Calculations with revPBE in FLEUR gave the minimum direct gaps of 6 crystals that contain tellurium, which are collected in the table below. The crystal structures had been relaxed with rev-vdW-DF2 before these calculations were made. The mean atomic mass did not come from the calculations. It was obtained directly from the formula of each crystal.

```
crystal    structure  mean atomic mass (u)  minimum direct gap (eV)
Pb2TeSe       P4/mmm                 155.2                    0.214
PbBi4Te7       P-3m1                 161.4                    0.415
GeBi4Te7       P-3m1                 150.1                    0.457
Mo2TeSeS2       P3m1                  77.1                    1.195
CdBi4Te7       P-3m1                 153.5                    0.372
Ge4Te2SeS         Pm                  82.1                    0.482
```

The minimum direct gap ranged from 0.214 eV for Pb2TeSe to 1.195 eV for Mo2TeSeS2. Crystals with a higher mean atomic mass tended to have a smaller minimum direct gap. Compared with Pb2TeSe, PbBi4Te7 had a higher mean atomic mass, 161.4 u against 155.2 u, and yet a larger minimum direct gap, 0.415 eV against 0.214 eV, contrary to the tendency.